**Crystals of space group R-3c that contain oxygen compared by density and lattice parameter c**

Here we compare 9 crystals of space group R-3c that contain oxygen. For each one the table gives the density and lattice parameter c. The values come from PBEsol+D3 calculations in SIESTA 5.4.2.

| crystal | density (g/cm³) | c (Å) |
|---|---|---|
| LiBiO3 | 7.208 | 14.15 |
| In2O3 | 7.173 | 14.47 |
| LaAlO3 | 6.636 | 13.02 |
| KBiO3 | 6.532 | 14.37 |
| CdCO3 | 5.111 | 15.75 |
| BaCO3 | 3.997 | 19.71 |
| SrCO3 | 3.487 | 18.23 |
| MgCO3 | 3.035 | 14.73 |
| CaCO3 | 2.771 | 16.74 |

The density and the lattice parameter c tend to move in opposite directions. A higher density usually goes with a smaller lattice parameter c. MgCO3 has a density of 3.035 g/cm³ and a lattice parameter c of 14.73 Å. BaCO3 has a higher density, 3.997 g/cm³. Its lattice parameter c, 19.71 Å, is nonetheless larger. This pair goes against the trend. The mean density is 3.680 g/cm³ for the 5 crystals that contain carbon and 6.887 g/cm³ for all others.